Current results on Poisson's ratio and formation energy for crystals of space group P3m1 that contain nitrogen

This report covers 6 crystals of space group P3m1 that contain nitrogen. For each of them I calculated the Poisson's ratio and formation energy with LDA in CP2K 2026.2, and the table gives the values.

| crystal | Poisson's ratio | formation energy (eV/atom) |
|---|---|---|
| AlGaInN3 | 0.29 | -0.8319 |
| ZnSiN2 | 0.28 | -0.8286 |
| MgGeN2 | 0.27 | -0.6625 |
| Al3AsPN | 0.30 | -0.6149 |
| AlGa2As2N | 0.30 | -0.3496 |
| InSbAsN | 0.37 | 0.2616 |

On the whole, a higher formation energy is mostly found in the crystals whose Poisson's ratio is higher. The trend does not hold for AlGaInN3 and MgGeN2. Although the Poisson's ratio of AlGaInN3 is higher (0.29 compared with 0.27), its formation energy of -0.8319 eV/atom is lower than the -0.6625 eV/atom of MgGeN2. I split the table: the mean Poisson's ratio is 0.32 for the 3 crystals that contain arsenic and 0.28 for the remaining ones.